**Results for point defects in crystals that contain nitrogen: outward shift of the neighbours and maximum gap near the Fermi level**

The table below lists the outward shift of the neighbours and maximum gap near the Fermi level of 12 point defects in crystals that contain nitrogen, all calculated with r2SCAN in VASP.

```
crystal     crystal structure                                               defect  mean outward shift of neighbours (Å)  max. gap near the Fermi level (eV)
B2PN                      R3m    B vacancy (next to 3 N and 1 P), cell of 27 atoms                                  0.24                                 0.5
BaC2S2N2                 C2/c                          C vacancy, cell of 27 atoms                                 -0.19                                 1.8
AlIn2N3                  P3m1            N vacancy (site 4 of 6), cell of 35 atoms                                  0.20                                 0.7
Si3Ge3N8                   R3  N vacancy (next to 1 Ge and 2 Si), cell of 27 atoms                                 -0.04                                 1.1
ScInN2                 Pmc2_1                  In-on-Sc antisite, cell of 32 atoms                                  0.05                                 2.0
YScIn2N4                 Pmm2            N vacancy (site 3 of 4), cell of 31 atoms                                  0.04                                 1.5
NaSi2N3                Cmc2_1            N vacancy (3-fold site), cell of 35 atoms                                 -0.05                                 1.8
AlN               zinc blende                          N vacancy, cell of 53 atoms                                  0.00                                 2.9
Al2GaIn3N6                 Cm    Ga-on-Al antisite (site 2 of 2), cell of 24 atoms                                  0.05                                 1.2
YSc2N3                   P2/m            N vacancy (site 3 of 4), cell of 23 atoms                                  0.07                                 0.7
MgSnN2                    R3m  N vacancy (next to 3 Mg and 1 Sn), cell of 27 atoms                                  0.14                                 1.0
Al2GaB3N6                P31m                  Ga-on-Al antisite, cell of 36 atoms                                  0.04                                 4.5
```

If you sort by outward shift of the neighbours, the B vacancy in B2PN comes out on top with 0.24 Å, while the C vacancy in BaC2S2N2 sits at the bottom with -0.19 Å. There is a general trend in the table for the maximum gap near the Fermi level to be smaller where the outward shift of the neighbours is larger. One exception is the In-on-Sc antisite in ScInN2. Its outward shift of the neighbours is larger than that of the N vacancy in Si3Ge3N8 (0.05 Å against -0.04 Å), yet its maximum gap near the Fermi level is larger (2.0 eV against 1.1 eV).